This table holds 18 phosphorus-doped crystals that contain sulfur. Each row gives the maximum gap near the Fermi level and substitution energy, calculated with PBE in VASP.

| crystal | crystal structure | defect | max. gap near the Fermi level (eV) | substitution energy (eV) |
|---|---|---|---|---|
| ZnBeS2 | P3m1 | P-doped, −3% biaxial strain in the (0001) plane, cell of 36 atoms | 2.80 | 2.49 |
| ZnS | wurtzite | P-doped, cell of 36 atoms | 1.90 | 2.38 |
| Zn2CdS3 | R3 | P-doped, cell of 24 atoms | 1.42 | 2.29 |
| Zn3Cd2SeS4 | R3m | P-doped, cell of 30 atoms | 1.03 | 2.15 |
| Zn3Cd3Se2S4 | P3m1 | P-doped, cell of 36 atoms | 0.90 | 2.22 |
| ZnCd3SeS3 | Pmm2 | P-doped, cell of 32 atoms | 0.90 | 2.20 |
| ZnCdSeS | Pmm2 | P-doped, cell of 32 atoms | 0.89 | 2.09 |
| Al2CS | R3m | P-doped, −2% biaxial strain in the (0001) plane, cell of 28 atoms | 0.73 | -0.15 |
| MgHgS2 | R3m | P-doped, cell of 28 atoms | 0.73 | 2.70 |
| Zn5HgSe3S3 | P3m1 | P-doped, cell of 36 atoms | 0.65 | 1.40 |
| Cu3AuSO | R3m | P-doped, cell of 24 atoms | 0.62 | 1.02 |
| CdHgTeS | P2 | P-doped, cell of 24 atoms | 0.58 | 1.23 |
| Cd2SeS | R3m | P-doped, cell of 28 atoms | 0.56 | 2.12 |
| Cd4Se3S | P-43m | P-doped, cell of 32 atoms | 0.52 | 2.08 |
| Cu3AsS4 | Pmn2_1 | P-doped, cell of 32 atoms | 0.51 | -0.56 |
| Cd5Te4S | R3m | P-doped, cell of 30 atoms | 0.34 | 1.47 |
| PbS | I4/mmm | P-doped, −0.5% biaxial strain in the (001) plane, cell of 32 atoms | 0.26 | 1.80 |
| Pb4SeS3 | R-3m | P-doped, cell of 32 atoms | 0.25 | 1.77 |

The maximum gap near the Fermi level and the substitution energy tend to rise together. A larger maximum gap near the Fermi level usually goes with a higher substitution energy. An exception is P-doped Al2CS against P-doped PbS: P-doped Al2CS has the larger maximum gap near the Fermi level of the two (0.73 eV against 0.26 eV), yet its substitution energy of -0.15 eV is lower than that of P-doped PbS (1.80 eV). P-doped ZnBeS2 has the largest maximum gap near the Fermi level in the table, at 2.80 eV. P-doped Pb4SeS3 has the smallest, at 0.25 eV. The defects have no charge, and their energies assume exchange of atoms with the pure elements.